Effective electron mass, volume per atom and formation energy for a set of crystals of four elements

For 10 crystals of four elements, the effective electron mass, volume per atom and formation energy given below were obtained from HSE06 calculations carried out in VASP.

| crystal | structure | electron mass (mₑ) | volume per atom (Å³) | formation energy (eV/atom) |
|---|---|---|---|---|
| Li8ZrSnO8 | Amm2 | 0.67 | 10.5 | −2.2324 |
| MgVSbO6 | Cm | 3.36 | 11.7 | −2.0647 |
| Mg2GaAuS4 | I-42m | 0.22 | 21.9 | −1.0057 |
| KLiZnTe2 | I-4m2 | 0.19 | 29.0 | −0.9884 |
| ZnIn2Se2S2 | Cmm2 | 0.18 | 25.9 | −0.7359 |
| GaCd2CuS4 | I-42m | 0.18 | 22.2 | −0.7099 |
| MgZn2BeTe4 | P3m1 | 0.16 | 28.4 | −0.6382 |
| GaAgHg2Se4 | I-42m | 0.05 | 27.3 | −0.4446 |
| MgSnAsP | I2_12_12_1 | 0.12 | 26.2 | −0.3891 |
| MgZn3C4N8 | C2 | 0.77 | 13.6 | −0.2511 |

No crystal in the table exceeds the volume per atom of KLiZnTe2 (29.0 Å³), and none falls below that of Li8ZrSnO8 (10.5 Å³). Volume per atom and effective electron mass are negatively correlated in this set: crystals whose volume per atom is larger mostly have a smaller effective electron mass. The trend does not hold for KLiZnTe2 and MgSnAsP. Although the volume per atom of KLiZnTe2, 29.0 Å³, is larger than that of MgSnAsP, 26.2 Å³, the effective electron mass of KLiZnTe2 (0.19 mₑ) is larger than that of MgSnAsP (0.12 mₑ).